The table below gives the elastic constant C44 and shear modulus of 13 crystals that contain osmium, calculated with PET-MAD-S 1.6 in UPET 0.3.1.

| crystal | structure | C44 (GPa) | shear modulus (GPa) |
|---|---|---|---|
| OsSi | CsCl type | 142.6 | 140.19 |
| HfOs | CsCl type | 87.3 | 109.85 |
| OsO3 | ReO3 type | 82.9 | 129.33 |
| TiOs | CsCl type | 74.7 | 97.55 |
| ZrOs | CsCl type | 56.0 | 75.07 |
| LuYAuOs | F-43m | 47.0 | 36.85 |
| LuYZnOs | F-43m | 44.1 | 35.63 |
| LuYCuOs | F-43m | 42.8 | 37.41 |
| LuYAgOs | F-43m | 38.4 | 34.50 |
| LaOs4Bi12 | Im-3 | 31.0 | 42.16 |
| LuYMgOs | F-43m | 25.9 | 29.02 |
| YMgScOs | F-43m | 25.7 | 31.73 |
| LaYMgOs | F-43m | 16.9 | 20.25 |

- The highest shear modulus in the table belongs to OsSi, at 140.19 GPa, and the lowest to LaYMgOs, at 20.25 GPa.
- On the whole, the shear modulus and the elastic constant C44 rise together: a higher shear modulus mostly goes with a higher elastic constant C44.
- The trend does not hold for LaOs4Bi12 and LuYZnOs. Although LaOs4Bi12 has a higher shear modulus (42.16 GPa versus 35.63 GPa), its elastic constant C44 is lower, at 31.0 GPa compared with 44.1 GPa.
- Taking only the 7 crystals that contain yttrium, the shear modulus averages 32.20 GPa. The remaining crystals average 99.03 GPa.

Whether every crystal here can be made is beyond what these calculations show. Some of them exist only on paper.